For 10 crystals of space group P-4m2, the c-axis lattice thermal conductivity at 300 K and lattice parameter a were calculated with PET-OMAD-S+D3(BJ) in UPET, and the results are collected in the following table.

| crystal | c-axis lattice thermal conductivity at 300 K (W/(m K)) | a (Å) |
|---|---|---|
| B2SbAs | 144 | 3.500 |
| Al5GaP6 | 33 | 3.833 |
| GaAlSb2 | 30 | 4.288 |
| Al5GaAs6 | 29 | 3.977 |
| Al2SbP | 27 | 4.058 |
| Al5GaSb6 | 26 | 4.299 |
| AlInP2 | 24 | 3.967 |
| AlInAs2 | 14 | 4.112 |
| InAlSb2 | 10 | 4.416 |
| MgCdTe2 | 4 | 4.524 |

The values of the c-axis lattice thermal conductivity at 300 K extend from 4 W/(m K), obtained for MgCdTe2, up to 144 W/(m K), obtained for B2SbAs. A tendency is seen for the c-axis lattice thermal conductivity at 300 K to decrease as the lattice parameter a increases: crystals with a larger lattice parameter a mostly show a lower c-axis lattice thermal conductivity at 300 K. The tendency does not hold for GaAlSb2 and AlInP2. Here GaAlSb2 has the larger lattice parameter a (4.288 Å, against 3.967 Å for AlInP2), but its c-axis lattice thermal conductivity at 300 K, 30 W/(m K), is higher than the 24 W/(m K) found for AlInP2.